## Maximum atomic spin moments for crystals of space group P4/mmm that contain nitrogen

Here are maximum atomic spin moments for 6 crystals of space group P4/mmm that contain nitrogen. The calculations used PBEsol and were carried out in GPAW. Before these calculations, all structures had been relaxed with PBE. Unlike the other columns, the mean atomic mass needs no calculation. It is fixed by the formula.

```
crystal	mean atomic mass (u)	max. spin moment of an atom (μB)
SrFeNO2	37.89	2.06
Mn6Zn2CN	48.64	1.73
Mn2GaCoN	50.51	1.41
HfVN2	64.36	1.10
VMoN2	43.73	0.50
SrRuNO2	46.94	0.29
```

The maximum atomic spin moment ranges from 0.29 μB for SrRuNO2 to 2.06 μB for SrFeNO2. In this table, mean atomic mass and maximum atomic spin moment show no clear relation.